### Computed band gaps for a set of crystals that contain aluminium

For 16 crystals that contain aluminium I computed the band gaps with vdW-DF in SIESTA. The table gives the results. Before these calculations, the structures were relaxed with PBE. Unlike the other columns, the mean atomic mass follows directly from the formula.

| crystal | mean atomic mass (u) | band gap (eV) |
|---|---|---|
| AlInCdO4 (Imma) | 45.5 | 1.58 |
| VAl3 (I4/mmm) | 33.0 | 0.00 |
| Al2NiAg (C2/m) | 55.1 | 0.00 |
| Al2PN (R3m) | 24.7 | 0.00 |
| AlInO3 (R-3c) | 38.0 | 2.14 |
| AlGa4As5 (Cm) | 68.0 | 0.51 |
| AlInO3 (I4/mcm) | 38.0 | 0.84 |
| ScAlO3 (I4/mcm) | 24.0 | 2.81 |
| Al5Ga2InN8 (P-42m) | 31.3 | 2.68 |
| AlBN2 (P3m1) | 16.5 | 4.52 |
| Al2Ni7Sn2 (P-6m2) | 63.8 | 0.00 |
| YAl3O6 (C2/m) | 26.6 | 4.70 |
| Al2CoRu (Heusler) | 53.5 | 0.00 |
| Al2PtIr (P4/mmm) | 110.3 | 0.00 |
| Al2CuAg (R3m) | 56.3 | 0.00 |
| Al2O3 (R-3c) | 20.4 | 6.04 |

The mean band gap is 3.02 eV for the 6 crystals that contain oxygen and 0.77 eV for the remaining ones. In general, where the mean atomic mass is higher, the band gap tends to be smaller.

This does not hold for AlInCdO4 and Al2PN. With 45.5 u against 24.7 u, AlInCdO4 has the higher mean atomic mass, yet its band gap is larger: 1.58 eV against 0.00 eV. I also see the tendency broken for AlGa4As5 against VAl3. With 68.0 u, AlGa4As5 has a higher mean atomic mass than VAl3 (33.0 u), while its band gap (0.51 eV) is larger than that of VAl3 (0.00 eV).